**Maximum atomic spin moment, work function and density of states near the Fermi level across films that contain rhodium**

Below are the maximum atomic spin moment, work function and density of states near the Fermi level of 13 films that contain rhodium. None of these numbers are measured. They come from LDA calculations done in SIESTA 5.4.2. For the structures themselves, a relaxation with PBEsol was done first, and these calculations start from it.

| crystal | crystal structure | film | max. spin moment of an atom (μB) | work function (eV) | DOS within 0.2 eV of the Fermi level (states/eV per atom) |
|---|---|---|---|---|---|
| MnRh2Sn(110) | Heusler | 4.4 Å | 3.8 | 4.694 | 0.750 |
| FeRh(110) | – | 10 Å, Fe at the surface | 3.2 | 4.977 | 0.968 |
| In2Fe3Rh5(110) | – | 10 Å, In at the surface | 3.2 | 4.466 | 0.756 |
| Al2Fe3Rh5(110) | – | 10 Å, Al at the surface | 3.2 | 4.889 | 0.834 |
| Zr2Fe3Rh5(110) | – | 10 Å, Zr at the surface | 3.1 | 3.767 | 1.059 |
| CoRh(001) | P2/m | 6.3 Å | 1.8 | 5.177 | 1.601 |
| CoPtRh2(001) | – | 8 Å, Pt at the surface | 1.7 | 5.477 | 1.438 |
| CoNiRh2(001) | – | 8 Å, Ni at the surface | 1.7 | 4.965 | 1.642 |
| Co3Rh2(0001) | – | 10 Å, Rh at the surface | 1.6 | 5.557 | 1.514 |
| AlCo2Rh(110) | Pmmm | 4.2 Å | 1.5 | 4.942 | 1.065 |
| Co3RhRu2(100) | – | 9 Å, Rh at the surface | 1.3 | 4.903 | 1.502 |
| CoRh2Ru(001) | – | 8 Å, Ru at the surface | 1.1 | 5.268 | 1.564 |
| NiPtRh(0001) | – | 13 Å, Rh at the surface | 0.9 | 5.426 | 1.578 |

If you compare maximum atomic spin moments and densities of states near the Fermi level, the crystals with the larger maximum atomic spin moments mostly have the lower densities of states near the Fermi level. The trend does not hold everywhere. CoRh(001) has a larger maximum atomic spin moment than AlCo2Rh(110) (1.8 μB vs. 1.5 μB), and still its density of states near the Fermi level (1.601 states/eV per atom) is higher than that of AlCo2Rh(110) (1.065 states/eV per atom). If you take only the 4 crystals that contain iron, their mean maximum atomic spin moment is 3.2 μB. For the others it is 1.7 μB. Looking at the maximum atomic spin moment, the range runs from 0.9 μB for NiPtRh(0001) up to 3.8 μB for MnRh2Sn(110).